Here you find calculated lattice parameter c, lattice parameter b and mean nearest-neighbour distance for 13 crystals of space group Pmmn that contain silver. The method is PET-OMat-S, and the program is UPET 0.3.1.

```
crystal  c (Å)   b (Å)  mean nearest-neighbour distance (Å)
CuAg2Sn   5.34  5.7375                                2.870
Ag2PdSn   5.33  5.7339                                2.846
Ag3Sb     5.32  6.0631                                2.991
NiAg2Sn   5.29  5.5789                                2.753
Ag3Sn     5.26  6.0492                                2.979
AlAg3     5.07  5.7731                                2.857
AgAu      5.06  4.8285                                2.912
AgPd      4.92  4.7000                                2.811
AgPt      4.91  4.7417                                2.796
Cu2AgSn   4.89  5.9384                                2.735
CuAg      4.74  4.5142                                2.678
Co3Ag     4.69  5.2149                                2.480
Cu3Ag     4.67  5.2900                                2.581
```

The lattice parameter c is largest for CuAg2Sn (5.34 Å) and smallest for Cu3Ag (4.67 Å). As a rule, a larger lattice parameter c comes with a larger mean nearest-neighbour distance. There may be exceptions.

Take Ag2PdSn and Ag3Sn. The lattice parameter c of Ag2PdSn is larger (5.33 Å vs. 5.26 Å), but its mean nearest-neighbour distance is smaller (2.846 Å vs. 2.979 Å). This goes against the trend. There is a further exception. NiAg2Sn has a larger lattice parameter c than AgAu, 5.29 Å against 5.06 Å. Its mean nearest-neighbour distance, however, is smaller. The values are 2.753 Å for NiAg2Sn and 2.912 Å for AgAu. Of the crystals listed, 5 contain tin. Their lattice parameter c averages 5.22 Å, against 4.92 Å for the others.